**Minimum direct gap and volume per atom of crystals that contain copper**

This table covers 7 crystals that contain copper. Their minimum direct gap and volume per atom were calculated in GPAW 26.7.0 at the PBE+D3 level.

| crystal | structure | minimum direct gap (eV) | volume per atom (Å³) |
|---|---|---|---|
| AlCuTe2 | I-42d | 1.2 | 27.160 |
| CuBr | zinc blende | 0.5 | 22.482 |
| GaCuCl4 | P2/m | 0.6 | 21.445 |
| Cu2O | R-3m | 1.0 | 20.025 |
| Cu2Se | R-3m | 0.7 | 19.854 |
| CuCl | wurtzite | 0.6 | 19.318 |
| Cu2S | R-3m | 0.7 | 19.125 |

No clear link between minimum direct gap and volume per atom appears in these data. Of all entries, AlCuTe2 has the largest minimum direct gap, at 1.2 eV, and CuBr the smallest, at 0.5 eV.